Using VASP with PBE, we calculated the density, density of states near the Fermi level and formation energy for 11 crystals of space group C2/m that contain carbon. The table shows what came out. Note for the mean atomic mass: it comes from the formula alone, not from the calculations. Not every crystal in this set is necessarily one that can be made. Calculations like these do not settle that question, and some of the entries exist only on paper.

```
crystal	density (g/cm³)	mean atomic mass (u)	DOS within 0.2 eV of the Fermi level (states/eV per atom)	formation energy (eV/atom)
Hf2Ta3C5	13.64	96	0.26	-0.82
Hf5C2N3	13.23	96	0.23	-1.52
TiTa4NbC4	11.93	91	0.28	-0.73
Ti2Ta3C5	10.70	70	0.31	-0.80
Nb2CN	7.95	53	0.36	-0.84
HfTi3C4	7.11	46	0.15	-0.88
Zr5C2N3	6.92	52	0.25	-1.47
Zr2CN	6.86	52	0.26	-1.39
Nb4SiCN2	6.69	55	0.38	-0.68
Sr2ZrP4C	3.76	50	0.29	-0.11
Si4C	2.85	25	0.30	0.35
```

The highest formation energy belongs to Si4C (0.35 eV/atom). The lowest formation energy belongs to Hf5C2N3 (-1.52 eV/atom). On the whole, the formation energy goes up with the density of states near the Fermi level: where the density of states near the Fermi level is higher, the formation energy tends to be higher too. Nb2CN and TiTa4NbC4 go against this. Although Nb2CN has the higher density of states near the Fermi level of the two, 0.36 states/eV per atom against 0.28 states/eV per atom, its formation energy is lower, -0.84 eV/atom against -0.73 eV/atom.